Results on formation energy and density of states near the Fermi level for crystals that contain germanium

Below are the formation energy and density of states near the Fermi level of 9 crystals that contain germanium. All values come from PBEsol calculations run in SIESTA.

| crystal | structure | formation energy (eV/atom) | DOS within 0.2 eV of the Fermi level (states/eV per atom) |
|---|---|---|---|
| CdGeN2 | P3m1 | 0.108 | 0.122 |
| CdGeB2C | Pmn2_1 | 0.559 | 0.186 |
| Ge3Pb | P-6m2 | 0.187 | 0.154 |
| NiPdGe2 | P2_1/m | -0.378 | 0.346 |
| Li2CdGe | Heusler | -0.301 | 0.325 |
| Si3GeSn2C4 | R3m | 0.501 | 0.109 |
| Mn3Ge2Sn | P6/mmm | -0.084 | 0.465 |
| LiAlGe | I4_1md | -0.015 | 0.337 |
| Ge9C | Cm | 0.221 | 0.064 |

Crystals with a higher density of states near the Fermi level mostly have a lower formation energy, though not in every case. The trend does not hold for CdGeB2C and CdGeN2. Although CdGeB2C has the higher density of states near the Fermi level (0.186 states/eV per atom against 0.122 states/eV per atom), its formation energy is higher: 0.559 eV/atom against 0.108 eV/atom.

Among these crystals, Mn3Ge2Sn has the highest density of states near the Fermi level (0.465 states/eV per atom) and Ge9C the lowest (0.064 states/eV per atom). Taking the 3 crystals that contain carbon separately, their mean density of states near the Fermi level is 0.120 states/eV per atom, and that of the others 0.291 states/eV per atom.